## Results for crystals of three elements: density of states near the Fermi level and density

We calculate the density of states near the Fermi level and density of 10 crystals of three elements with r2SCAN+D3(BJ), using VASP, and collect the results in the table below.

```
crystal,structure,DOS within 0.2 eV of the Fermi level (states/eV per atom),density (g/cm³)
NaGaS2,P-6m2,0.6,2.7
TiClO,Pmmn,0.5,3.4
Si4GeSn3,P3m1,0.0,4.4
Al2TeSe2,R-3m,0.1,4.9
Cu2SeI2,Pmmm,0.9,5.0
Ti3TeSe5,P3m1,0.3,5.4
Ga2GeTe4,R-3m,0.4,6.3
In3SbTe6,R3m,0.2,6.5
TaWS4,P-6m2,0.4,7.3
NbPtTe4,P2/m,0.6,8.2
```

The density spans from 2.7 g/cm³ for NaGaS2 to 8.2 g/cm³ for NbPtTe4. In this table the density of states near the Fermi level and the density show no clear relation.